### Calculated distance to the site's neighbours and density of states near the Fermi level of point defects in crystals that contain silicon

Listed below are the distance to the site's neighbours and density of states near the Fermi level of 13 point defects in crystals that contain silicon, as obtained from calculations at the PBE level with CP2K.

| crystal | crystal structure | defect | mean distance to neighbours (Å) | DOS within 0.4 eV of the Fermi level (states/eV per atom) |
|---|---|---|---|---|
| Si2GeC | Pmn2_1 | 12.5% B | 2.0135 | 0.09 |
| Si3C | P-4m2 | 3.33% Sb | 2.4843 | 0.10 |
| Si3Ge2C | Imm2 | 25% P | 2.3390 | 0.14 |
| Si7Ge3C4 | Imm2 | 12.5% N | 1.9292 | 0.14 |
| Si3Ge5Sn3C | P3m1 | P-doped, cell of 36 atoms | 2.4757 | 0.18 |
| Si2Ge3Pb | Cm | 25% Al | 2.5075 | 0.20 |
| PdPtSi2 | Pmc2_1 | 12.5% As, +2.4% biaxial strain in the (010) plane | 2.7092 | 0.31 |
| Ni3PtSi4 | R3 | 6.25% Al | 2.6879 | 0.39 |
| TiTaSi4 | P2_1/m | 12.5% Bi | 2.9225 | 0.48 |
| LaPt2Si2 | P4/nmm | 25% Ge | 2.5174 | 0.50 |
| Ti4AlSi3 | I4/mmm | 6.25% Ta | 2.7736 | 0.62 |
| LaTi3Si4 | Pm | 25% Sb | 2.9362 | 0.65 |
| TiCoSi | P-62m | 16.7% Ge | 2.4958 | 0.76 |

On the whole, a larger distance to the site's neighbours is accompanied by a higher density of states near the Fermi level. One departure from the trend concerns PdPtSi2 with 12.5% As and TiCoSi with 16.7% Ge. With 2.7092 Å against 2.4958 Å, PdPtSi2 with 12.5% As has the larger distance to the site's neighbours, but its density of states near the Fermi level (0.31 states/eV per atom) is lower than that of TiCoSi with 16.7% Ge (0.76 states/eV per atom). With a density of states near the Fermi level of 0.76 states/eV per atom, TiCoSi with 16.7% Ge stands at the top of the set. Si2GeC with 12.5% B stands at the bottom, with 0.09 states/eV per atom.